**Results for crystals that contain boron: formation energy, density and volume per atom**

Using VASP at the rev-vdW-DF2 level, we calculated the formation energy, density and volume per atom of 9 crystals that contain boron. The table summarizes the results.

```
crystal    structure  formation energy (eV/atom)  density (g/cm³)  volume per atom (Å³)
Ga4B2P3N3       P3m1                      -0.157             4.47                  13.5
BAs         P6_3/mmc                       0.418             3.89                  18.3
Al4B4SbN7       Pmm2                      -0.435             2.96                  13.0
AlB5P6            Pm                      -0.311             2.83                  13.1
AlB5PN5         P3m1                      -0.552             2.74                   9.2
AlB2N3         P-3m1                      -0.607             2.30                  10.9
AlB2P3          Cmcm                       0.099             2.22                  17.6
AlB2P3          Fmm2                       0.122             2.06                  19.0
B6P5N          P-62m                      -0.076             2.06                  15.7
```

In most cases, the volume per atom is larger where the formation energy is higher. The trend does not hold for BAs and AlB2P3 (Fmm2). Although the formation energy of BAs is higher (0.418 eV/atom versus 0.122 eV/atom), its volume per atom, 18.3 Å³, is smaller than that of AlB2P3 (Fmm2), 19.0 Å³. At the extremes of volume per atom lie AlB2P3 (Fmm2), with 19.0 Å³, and AlB5PN5, with 9.2 Å³.